In this exercise we work with 12 zirconium vacancies, whose outward shift of the neighbours and defect formation energy were computed at the r2SCAN level in the unnamed plane-wave code.

| crystal | crystal structure | defect | mean outward shift of neighbours (Å) | defect formation energy (eV) |
|---|---|---|---|---|
| ZrTi2C3 | P-3m1 | Zr vacancy, cell of 23 atoms | 0.075 | 9.0 |
| Zr2Sb | I4/mmm | Zr vacancy (5-fold site), cell of 29 atoms | -0.058 | 2.1 |
| Zr3NbO8 | Pmm2 | Zr vacancy (site 1 of 2), cell of 23 atoms | 0.252 | 8.8 |
| ZrTi3Si4 | Cmc2_1 | Zr vacancy, cell of 31 atoms | -0.121 | 3.6 |
| Zr2Ta5C7 | C2/m | Zr vacancy, cell of 27 atoms | 0.026 | 5.3 |
| ZrTaC2 | R-3m | Zr vacancy, cell of 27 atoms | 0.064 | 6.1 |
| ZrTa2C3 | P-3m1 | Zr vacancy, cell of 23 atoms | 0.060 | 5.9 |
| ZrSi2 | Cmcm | Zr vacancy, cell of 29 atoms | -0.114 | 2.0 |
| ZrHfN | Pmn2_1 | Zr vacancy, cell of 23 atoms | 0.055 | 4.0 |
| Ba2ZrTiO6 | Fm-3m | Zr vacancy, cell of 39 atoms | 0.116 | 16.5 |
| ZrAg | P4/nmm | Zr vacancy, cell of 31 atoms | -0.076 | 2.8 |
| ZrHfCN | P4/mmm | Zr vacancy, cell of 31 atoms | 0.079 | 6.1 |

The defect formation energy ranges from 2.0 eV for the Zr vacancy in ZrSi2 up to 16.5 eV for the Zr vacancy in Ba2ZrTiO6. Next, set defect formation energy against outward shift of the neighbours. On the whole, the crystals with a higher defect formation energy are those with a larger outward shift of the neighbours. The Zr vacancy in ZrTi3Si4 runs against this trend. Its defect formation energy is higher than that of the Zr vacancy in Zr2Sb (3.6 eV against 2.1 eV), yet its outward shift of the neighbours is smaller (-0.121 Å against -0.058 Å). The defects are neutral, and their energies are for atoms exchanged with the pure elements.